VASP 6.6.1 calculations with MS0 gave the density, lattice parameter a and band gap of the 6 crystals of space group P4mm set out in the table. Unlike the other columns, the mean atomic mass is not a computed quantity but follows from the formula.

| crystal | density (g/cm³) | a (Å) | mean atomic mass (u) | band gap (eV) |
|---|---|---|---|---|
| LiNbO3 | 3.894 | 3.89 | 29.57 | 2.447 |
| NaNbO3 | 4.343 | 3.90 | 32.78 | 2.151 |
| RbNbO3 | 4.542 | 3.82 | 45.27 | 2.017 |
| CaTaNO2 | 6.527 | 3.83 | 53.41 | 2.638 |
| SrTaNO2 | 7.629 | 3.96 | 62.91 | 1.927 |
| BaTaNO2 | 8.378 | 4.04 | 72.86 | 1.865 |

Where the band gap is larger, the mean atomic mass is mostly lower, though not in every case. Compare CaTaNO2 and NaNbO3. Although CaTaNO2 has the larger band gap (2.638 eV, with 2.151 eV for NaNbO3), its mean atomic mass is higher, at 53.41 u against 32.78 u. In the series CaTaNO2 2.638 eV, SrTaNO2 1.927 eV, BaTaNO2 1.865 eV, only one element is swapped for the next one down its group, and the band gap decreases at every step.